The calculations used r2SCAN in VASP 6.6.1 and cover 9 crystals of the CsCl type. For each, the table gives the mean nearest-neighbour distance, maximum atomic spin moment and density.

| crystal | mean nearest-neighbour distance (Å) | max. spin moment of an atom (μB) | density (g/cm³) |
|---|---|---|---|
| AlFe | 2.467 | 0.86 | 5.95 |
| CoPb | 2.849 | 1.34 | 12.41 |
| CoRh | 2.563 | 2.28 | 10.37 |
| ErZn | 3.048 | 2.78 | 8.86 |
| MnNi | 2.527 | 3.83 | 7.59 |
| MgMn | 2.843 | 4.08 | 3.72 |
| GdZn | 3.104 | 7.00 | 8.03 |
| GdMg | 3.316 | 7.04 | 5.37 |
| LiGd | 3.257 | 7.22 | 5.13 |

The largest mean nearest-neighbour distance in the table belongs to GdMg, at 3.316 Å, and the smallest mean nearest-neighbour distance to AlFe, at 2.467 Å. A larger mean nearest-neighbour distance generally goes with a larger maximum atomic spin moment, although not in every case. The tendency does not hold for CoPb and MnNi. Although CoPb has a larger mean nearest-neighbour distance, 2.849 Å compared with 2.527 Å, its maximum atomic spin moment of 1.34 μB is smaller than the 3.83 μB of MnNi. A similar mean nearest-neighbour distance does not guarantee a similar maximum atomic spin moment. CoPb and MgMn have a mean nearest-neighbour distance of 2.849 Å and 2.843 Å but a maximum atomic spin moment of 1.34 μB and 4.08 μB.